Calculated band gaps of crystals that contain oxygen

For a first look at crystals that contain oxygen, the table shows the band gaps of 8 of them, as calculated with mBJ in VASP. A different method, PBEsol, was used earlier to relax the crystal structures. Unlike the other columns, the mean atomic mass is not calculated from the crystal structure but from the formula alone.

```
crystal            mean atomic mass (u)  band gap (eV)
KLiTaNbO6 (R3)                     41.6          3.700
MgZn2O3 (P-3m1)                    33.8          3.814
Si3GeAs4SeO (P1)                   55.2          0.831
MgZnIn4O8 (F-43m)                  48.4          3.627
ZrO2 (P2_1/c)                      41.1          4.631
TiSnO4 (I4_1/amd)                  38.4          3.983
Cd4SiSnO8 (C2/m)                   51.7          2.223
GaInO3 (P6_3/mmc)                  46.5          3.750
```

Crystals with a larger band gap mostly have a lower mean atomic mass. Here is one case that does not fit: the band gap is 4.631 eV for ZrO2 and 3.814 eV for MgZn2O3, while the mean atomic mass is 41.1 u for ZrO2 and 33.8 u for MgZn2O3, so ZrO2 has the higher mean atomic mass of the two.